For 11 crystals with the rock-salt structure, the table gives the lattice parameter a, formation energy, elastic constant C12 and Poisson's ratio. These values come from calculations with PBE, carried out in GPAW.

```
crystal   a (Å)  formation energy (eV/atom)  C12 (GPa)  Poisson's ratio
AlN      4.0779                      -1.181        166           0.1684
MgS      5.2247                      -1.450         42           0.2167
VC       4.1683                      -0.462        135           0.2205
CaS      5.7184                      -2.165         24           0.2211
MgSe     5.5041                      -1.242         34           0.2219
SrS      6.0602                      -2.164         19           0.2293
LaAs     6.1964                      -1.565         23           0.2464
SnSe     6.0473                      -0.430         11           0.2472
BaS      6.4434                      -2.111         17           0.2512
RbF      5.7419                      -2.647         12           0.2810
SnO      5.1107                      -0.802         69           0.3808
```

The elastic constant C12 spans from 11 GPa for SnSe up to 166 GPa for AlN. The elastic constant C12 and the lattice parameter a tend to run against each other. Where the elastic constant C12 is higher, the lattice parameter a is mostly smaller.

LaAs does not fit this tendency: its elastic constant C12 is higher than that of RbF (23 GPa against 12 GPa), yet its lattice parameter a is larger (6.1964 Å against 5.7419 Å). With one element exchanged for its heavier group partner each time, the elastic constant C12 goes down throughout: MgS 42 GPa, CaS 24 GPa, SrS 19 GPa, BaS 17 GPa.